**Summary: mean nearest-neighbour distance, density and formation energy of crystals of space group P4/mmm**

The table lists the mean nearest-neighbour distance, density and formation energy of 13 crystals of space group P4/mmm, which I calculated with PBEsol in Quantum ESPRESSO 7.5.

| crystal | mean nearest-neighbour distance (Å) | density (g/cm³) | formation energy (eV/atom) |
|---|---|---|---|
| Ba2HfTiO6 | 2.1690 | 7.3 | -3.34 |
| Sr2HfTiO6 | 2.1332 | 6.5 | -3.34 |
| K2ZnCdF6 | 2.2225 | 4.0 | -2.47 |
| Ba2SbF | 2.9253 | 5.1 | -2.06 |
| BaGe2PbO6 | 2.0995 | 8.3 | -1.83 |
| La2AlGaS6 | 2.5075 | 4.7 | -1.31 |
| NaLaTi2Se6 | 2.6517 | 5.1 | -1.16 |
| NaInO | 2.2688 | 5.2 | -0.94 |
| TaNbRh6 | 2.7191 | 13.0 | -0.59 |
| TiZnPd2 | 2.6733 | 9.3 | -0.57 |
| TiTaRu2 | 2.6580 | 12.1 | -0.53 |
| La2In8Ir | 3.0463 | 8.6 | -0.47 |
| Ta5Mo3 | 2.7491 | 14.9 | -0.16 |

Broadly, the density rises with the formation energy across the table, though not in every case. One exception is La2AlGaS6: its formation energy is higher than that of Ba2HfTiO6 (-1.31 eV/atom against -3.34 eV/atom), yet its density is lower (4.7 g/cm³ against 7.3 g/cm³). I also see the tendency broken for NaInO against BaGe2PbO6. With -0.94 eV/atom, NaInO has a higher formation energy than BaGe2PbO6 (-1.83 eV/atom), while its density (5.2 g/cm³) is lower than that of BaGe2PbO6 (8.3 g/cm³). Of all entries, Ta5Mo3 shows the highest density, at 14.9 g/cm³, while the lowest density belongs to K2ZnCdF6, at 4.0 g/cm³.